## Ionisation energy, surface energy and band gap of films with (11-20) faces

For each of 8 films with (11-20) faces, the ionisation energy, surface energy and band gap were calculated with PBEsol in the unnamed plane-wave code and entered in the table below.

```
crystal            crystal structure    film  ionisation energy (eV)  surface energy (J/m²)  band gap (eV)
AmRbO2F2(11-20)                 R-3m   4.2 Å                    3.57                  0.231            0.2
Si2Ge3C(11-20)                  P3m1   3.7 Å                    4.77                  0.743            0.5
In4AsP3(11-20)                   R3m  10.5 Å                    5.10                  0.644            0.9
AlInSbAs(11-20)                 P3m1   8.6 Å                    5.08                  0.507            1.2
Ga2In2AsN3(11-20)                R3m   3.5 Å                    5.52                  0.682            1.7
Mg2ZnCdO4(11-20)                P3m1   5.0 Å                    5.59                  1.113            1.7
Ga4InP5(11-20)                   R3m   3.9 Å                    5.57                  0.643            1.8
Zn3HgS4(11-20)                  P3m1   5.8 Å                    6.08                  0.412            2.1
```

No crystal in the table exceeds Zn3HgS4(11-20) in band gap (2.1 eV), and none falls below AmRbO2F2(11-20) (0.2 eV). Sorting the table by band gap shows the ionisation energy increasing for the most part. The tendency fails for AlInSbAs(11-20) relative to In4AsP3(11-20): the band gap is larger for AlInSbAs(11-20) (1.2 eV, as against 0.9 eV), whereas the ionisation energy is lower (5.08 eV, as against 5.10 eV).